A table of maximum atomic spin moment and gap between filled and empty levels for point defects in crystals that contain aluminium

For 10 point defects in crystals that contain aluminium we calculated the maximum atomic spin moment and gap between filled and empty levels with r2SCAN, using VASP, and the results are collected in the table below. Each structure was first relaxed with PBEsol, and these calculations started from the result.

```
crystal     crystal structure                                                                                      defect  max. spin moment of an atom (μB)  gap between filled and empty levels (eV)
Al2Se3                     R3                                                           Al interstitial, cell of 41 atoms                              0.04                                     0.311
AlBN2                    P3m1  N vacancy (next to 1 Al and 3 B), −1% biaxial strain in the (0001) plane, cell of 35 atoms                              0.13                                     0.000
AlN                       R3m                        Pb-doped, +2.25% biaxial strain in the (111) plane, cell of 32 atoms                              0.16                                     0.316
ScAl5N6                    Cm                                                   N vacancy (site 2 of 6), cell of 35 atoms                              0.18                                     0.751
Al4AsP3                 P-43m                                                          Al-on-P antisite, cell of 32 atoms                              0.18                                     0.383
AlGa3In4N8                P-4                                                  Ga vacancy (site 2 of 2), cell of 31 atoms                              0.24                                     0.000
Al3InN4                  P3m1                                                                  Ti-doped, cell of 32 atoms                              0.26                                     0.000
Al2CdS4                   I-4                                                                  In-doped, cell of 35 atoms                              0.29                                     0.109
LaAlO3                   R-3c                                                                  As-doped, cell of 40 atoms                              0.33                                     0.412
LaYAl2O6                  R32                                                                La vacancy, cell of 39 atoms                              0.34                                     0.000
```

At one end of the range sits the La vacancy in LaYAl2O6, whose maximum atomic spin moment is 0.34 μB, and at the other end sits the Al interstitial in Al2Se3, with 0.04 μB. Across this set, knowing the gap between filled and empty levels of a crystal says little about its maximum atomic spin moment.